We calculated the volume per atom and density of 20 crystals that contain strontium with PBE, using VASP. The results are given in the table. Mean atomic masses are taken from the formulas, not from the calculations.

| crystal | structure | mean atomic mass (u) | volume per atom (Å³) | density (g/cm³) |
|---|---|---|---|---|
| SrW2 | P-3m1 | 151.8 | 22.9 | 10.98 |
| SrTl | CsCl type | 146.0 | 34.8 | 6.96 |
| KSrRe4 | F-43m | 145.3 | 19.8 | 12.20 |
| Sr2Hf2W | P3m1 | 143.2 | 27.6 | 8.61 |
| SrW | R-3m | 135.7 | 23.0 | 9.78 |
| Sr3HfBi | P1 | 130.1 | 39.6 | 5.46 |
| Sr3Bi | P-6m2 | 118.0 | 53.2 | 3.68 |
| SrI3 | I4/mmm | 117.1 | 38.1 | 5.10 |
| Sr3Ta2O | P6/mmm | 106.8 | 46.5 | 3.81 |
| Sr2Ru | CdI2 type | 92.1 | 34.5 | 4.43 |
| Sr4HfO | P4/mmm | 90.8 | 35.9 | 4.20 |
| Sr2Ga | rutile | 81.7 | 45.2 | 3.00 |
| Sr2Ca | P6/mmm | 71.8 | 50.5 | 2.36 |
| Sr5P2 | I4/mmm | 71.4 | 34.7 | 3.42 |
| BaSr2S3 | P-62m | 68.1 | 41.3 | 2.74 |
| SrTa2O5 | Cmmm | 66.2 | 12.7 | 8.69 |
| Sr3Al2O | R-3m | 55.5 | 27.1 | 3.40 |
| SrMg2 | P6_3/mmc | 45.4 | 32.9 | 2.29 |
| SrAl3 | P6/mmm | 42.1 | 24.2 | 2.89 |
| SrBeCl4 | P4/mmm | 39.7 | 26.3 | 2.50 |

The density ranges from 2.29 g/cm³ for SrMg2 to 12.20 g/cm³ for KSrRe4. The mean atomic mass tends to be higher in crystals whose density is higher.

SrTa2O5 and Sr3Bi go against this tendency. The density of SrTa2O5 is higher (8.69 g/cm³ against 3.68 g/cm³), yet its mean atomic mass is lower (66.2 u against 118.0 u). The atoms of Sr3Bi are heavier than those of SrTa2O5, yet Sr3Bi is less dense. The reason is the space they occupy. The volume per atom is 53.2 Å³ for Sr3Bi and 12.7 Å³ for SrTa2O5. Averaged over the 3 crystals that contain tungsten, the density is 9.79 g/cm³. The other crystals average 4.54 g/cm³. Although Sr2Hf2W and SrTa2O5 have similar densities, 8.61 g/cm³ and 8.69 g/cm³, their mean atomic masses of 143.2 u and 66.2 u are clearly different.